Below are 18 films with (11-20) faces with their mean nearest-neighbour distance and surface energy, each calculated with PET-MAD-S 1.6 using UPET 0.3.1.

<table>
<tr><th>crystal</th><th>crystal structure</th><th>film</th><th>mean nearest-neighbour distance (Å)</th><th>surface energy (J/m²)</th></tr>
<tr><td>Ta2C(11-20)</td><td>CdI2 type</td><td>6.2 Å</td><td>2.117</td><td>3.83</td></tr>
<tr><td>ZrNbC2(11-20)</td><td>R-3m</td><td>4.9 Å</td><td>2.202</td><td>3.52</td></tr>
<tr><td>TiNbC(11-20)</td><td>P3m1</td><td>4.6 Å</td><td>2.053</td><td>3.16</td></tr>
<tr><td>ZrTiN2(11-20)</td><td>R-3m</td><td>4.7 Å</td><td>2.117</td><td>3.01</td></tr>
<tr><td>VSi2(11-20)</td><td>P6_222</td><td>9.8 Å</td><td>2.446</td><td>2.42</td></tr>
<tr><td>TaWN2(11-20)</td><td>P-6m2</td><td>7.2 Å</td><td>2.114</td><td>2.39</td></tr>
<tr><td>AlN(11-20)</td><td>P6_3/mmc</td><td>9.9 Å</td><td>1.886</td><td>2.27</td></tr>
<tr><td>W2MoN3(11-20)</td><td>P-6m2</td><td>8.5 Å</td><td>2.105</td><td>2.00</td></tr>
<tr><td>Al3Cu3Ag(11-20)</td><td>R3m</td><td>6.9 Å</td><td>2.552</td><td>1.24</td></tr>
<tr><td>InCuO2(11-20)</td><td>R-3m</td><td>6.6 Å</td><td>1.895</td><td>1.05</td></tr>
<tr><td>PtSb(11-20)</td><td>NiAs type</td><td>8.5 Å</td><td>2.671</td><td>0.81</td></tr>
<tr><td>PdBi(11-20)</td><td>NiAs type</td><td>6.5 Å</td><td>2.779</td><td>0.80</td></tr>
<tr><td>Ga3SbP2(11-20)</td><td>P3m1</td><td>6.0 Å</td><td>2.390</td><td>0.68</td></tr>
<tr><td>AlIn4Sb3N2(11-20)</td><td>R3m</td><td>6.2 Å</td><td>2.356</td><td>0.34</td></tr>
<tr><td>Cs2PdC2(11-20)</td><td>P-3m1</td><td>11.5 Å</td><td>2.145</td><td>0.26</td></tr>
<tr><td>ZnHg4S5(11-20)</td><td>R3m</td><td>8.3 Å</td><td>2.428</td><td>0.23</td></tr>
<tr><td>CsNbF6(11-20)</td><td>R-3</td><td>12.0 Å</td><td>2.050</td><td>0.13</td></tr>
<tr><td>GaBSbN(11-20)</td><td>P3m1</td><td>3.4 Å</td><td>1.732</td><td>0.07</td></tr>
</table>

The surface energy is highest for Ta2C(11-20) (3.83 J/m²) and lowest for GaBSbN(11-20) (0.07 J/m²). Across these entries, surface energy and mean nearest-neighbour distance vary without a clear connection. The surface energy averages 2.69 J/m² over the 4 crystals that contain carbon and 1.25 J/m² over all others.